Calculated minimum direct gaps for crystals that contain tellurium

Here are 10 crystals that contain tellurium. The columns show minimum direct gaps. These are calculated values. The method is PBEsol, and the program is GPAW. The geometries were not relaxed in this step. They had been relaxed with r2SCAN before. The atomic mass column needs no calculation. The formula fixes it.

```
crystal	structure	mean atomic mass (u)	minimum direct gap (eV)
ZnCd2HgTe4	P3m1	125	0.20
ZnCd3Te2Se2	Cm	102	0.37
GePbSb2TeSe4	Cm	107	0.33
AlAgTe2	I-42d	98	1.06
LiGaTe2	I-42d	83	1.69
TlBiTe2	R-3m	167	0.35
ZnAlSbTe	R3m	85	1.11
BaMgTe2O7	Ama2	48	2.18
TeSO6	R-3	32	1.48
Li2Te	antifluorite	47	3.11
```

The mean atomic mass and the minimum direct gap tend to move in opposite directions. A higher mean atomic mass usually comes with a smaller minimum direct gap. An exception is BaMgTe2O7 compared with TeSO6. Its mean atomic mass is higher: 48 u versus 32 u. Its minimum direct gap is larger: 2.18 eV versus 1.48 eV. The top value of the minimum direct gap belongs to Li2Te: 3.11 eV. The bottom value belongs to ZnCd2HgTe4: 0.20 eV.